Net spin moment per atom, volume per atom and minimum optical phonon frequency in crystals of space group P4/mmm

This table covers 10 crystals of space group P4/mmm. Its columns give the net spin moment per atom, volume per atom and minimum optical phonon frequency. The numbers come from PBEsol calculations run in the unnamed plane-wave code. Note the mean atomic mass in the table. It depends only on the formula and is not a calculation result.

```
crystal,net moment per atom (μB),volume per atom (Å³),mean atomic mass (u),min. optical phonon at Γ (cm⁻¹)
Sr2TiFeO6,0.3,11.306,37,111
Al2CoAg,0.1,13.626,55,90
Fe3Co,2.3,11.021,57,207
ZrRu2PbO6,0.1,11.579,60,-296
ScFeBi2O6,0.3,11.975,61,-201
Mn4Co3Pd,2.1,11.944,63,96
NbCo6Mo,0.4,11.479,68,148
Ba2FeHgS4,0.4,27.286,82,35
FePt,1.6,13.418,125,168
FeNiPt2,1.2,13.203,126,103
```

Let us start with the minimum optical phonon frequency. Fe3Co has the highest minimum optical phonon frequency in the table, at 207 cm⁻¹. ZrRu2PbO6 has the lowest, at -296 cm⁻¹. Now compare the net spin moment per atom with the minimum optical phonon frequency. Crystals with a larger net spin moment per atom mostly have a higher minimum optical phonon frequency as well. This is a tendency, not a strict rule. The trend has exceptions, and Mn4Co3Pd and NbCo6Mo are one example. Mn4Co3Pd has a larger net spin moment per atom than NbCo6Mo (2.1 μB versus 0.4 μB). Still, the minimum optical phonon frequency of Mn4Co3Pd is lower (96 cm⁻¹ versus 148 cm⁻¹). ScFeBi2O6 and Al2CoAg give a further exception. Look first at the net spin moment per atom. ScFeBi2O6 has 0.3 μB, and Al2CoAg has 0.1 μB. Now look at the minimum optical phonon frequency. ScFeBi2O6 has -201 cm⁻¹, and Al2CoAg has 90 cm⁻¹. So the minimum optical phonon frequency of ScFeBi2O6 is lower, even though its net spin moment per atom is larger. Some crystals contain oxygen. There are 3 of them. On average, their minimum optical phonon frequency is -129 cm⁻¹. For the others, the average is 121 cm⁻¹. Check the table for negative phonon frequencies first. A negative number marks an imaginary frequency. If the table has one, the structure is not stable as it stands.